**Crystals with the Heusler structure compared by lattice parameter a, longitudinal speed of sound, Young's modulus and maximum zone-centre phonon frequency without LO shift**

Here we collect calculated lattice parameter a, longitudinal speed of sound, Young's modulus and maximum zone-centre phonon frequency without LO shift for 7 crystals with the Heusler structure. The calculations used PBEsol and were run in VASP 6.6.1.

```
crystal  a (Å)  longitudinal speed of sound (km/s)  Young's modulus (GPa)  max. phonon at Γ, no LO shift (cm⁻¹)
NaLi2As   6.38                                 5.0                  64.67                                   328
YInCu2    6.54                                 4.4                 112.16                                   192
Ca2AuP    7.05                                 4.3                  88.95                                   201
LuNi2Sn   6.31                                 4.3                 127.78                                   173
KLi2Sb    7.13                                 3.9                  40.27                                   249
YInAu2    6.88                                 3.4                  73.56                                   152
LaZnHg2   7.18                                 2.7                  25.64                                   126
```

Crystals with a higher Young's modulus mostly have a smaller lattice parameter a, though this is a tendency and not a strict rule. Compare Ca2AuP with NaLi2As. Although Ca2AuP has the higher Young's modulus (88.95 GPa versus 64.67 GPa), its lattice parameter a of 7.05 Å is larger than the 6.38 Å of NaLi2As.